Results for crystals of space group R-3m: longitudinal speed of sound, effective hole mass, elastic constant C13 and elastic constant C11

The table lists longitudinal speed of sound, effective hole mass, elastic constant C13 and elastic constant C11 for 7 crystals of space group R-3m, calculated with PBE in VASP 6.6.1.

| crystal | longitudinal speed of sound (km/s) | hole mass (mₑ) | C13 (GPa) | C11 (GPa) |
|---|---|---|---|---|
| ScAlN2 | 10.0 | 0.478 | 84.8 | 449.00 |
| Y3In2N5 | 6.3 | 0.600 | 80.5 | 303.40 |
| LiAsO2 | 6.0 | 1.015 | 43.4 | 206.26 |
| BP | 11.2 | 0.264 | 33.4 | 393.25 |
| PtSn3S8 | 4.0 | 1.549 | 19.4 | 73.71 |
| Hf3PtS8 | 3.5 | 0.695 | 18.5 | 88.55 |
| Na2HCl | 4.6 | 2.093 | 11.5 | 37.85 |

A higher elastic constant C11 mostly goes with a smaller effective hole mass. One case against the tendency is ScAlN2 versus BP: elastic constant C11 449.00 GPa against 393.25 GPa, but effective hole mass 0.478 mₑ against 0.264 mₑ, so the effective hole mass of ScAlN2 is larger. The effective hole mass spans from 0.264 mₑ for BP to 2.093 mₑ for Na2HCl.